# Crystals that contain platinum and their calculated transverse speed of sound and Young's modulus

We used UPET 0.3.1 with PET-MAD-S 1.6 to calculate the transverse speed of sound and Young's modulus of 11 crystals that contain platinum, and the table summarizes what came out. Unlike the other columns, the mean atomic mass comes straight from the chemical formula and was not calculated.

```
crystal      structure  mean atomic mass (u)  transverse speed of sound (km/s)  Young's modulus (GPa)
PtGe4Te3Se2         Cm                102.63                               1.3                     34
ZnPtSe2           C2/m                104.60                               1.5                     52
Cs2Pt3S4          Fmmm                108.81                               1.3                     29
TiNbPtRu          P4mm                109.23                               2.2                    154
PtRu7             Fmm2                112.82                               3.2                    356
Pt2TeSe2S           Cm                117.96                               1.6                     58
Pt2Te2SeS           Pm                126.07                               1.6                     58
LaGaPt           P-62m                134.57                               1.6                     74
La3Ga2InPt3       Amm2                139.58                               1.7                     80
TaPtMo2       P4_2/mmc                141.98                               2.3                    207
GaPt6SiGe          P-6                148.99                               1.4                     90
```

The transverse speed of sound tends to follow the Young's modulus, being higher for most crystals whose Young's modulus is higher. GaPt6SiGe and Pt2TeSe2S go against this tendency: with a Young's modulus of 90 GPa, GaPt6SiGe exceeds Pt2TeSe2S (58 GPa) in this respect, yet its transverse speed of sound, 1.4 km/s, is lower than that of Pt2TeSe2S, 1.6 km/s.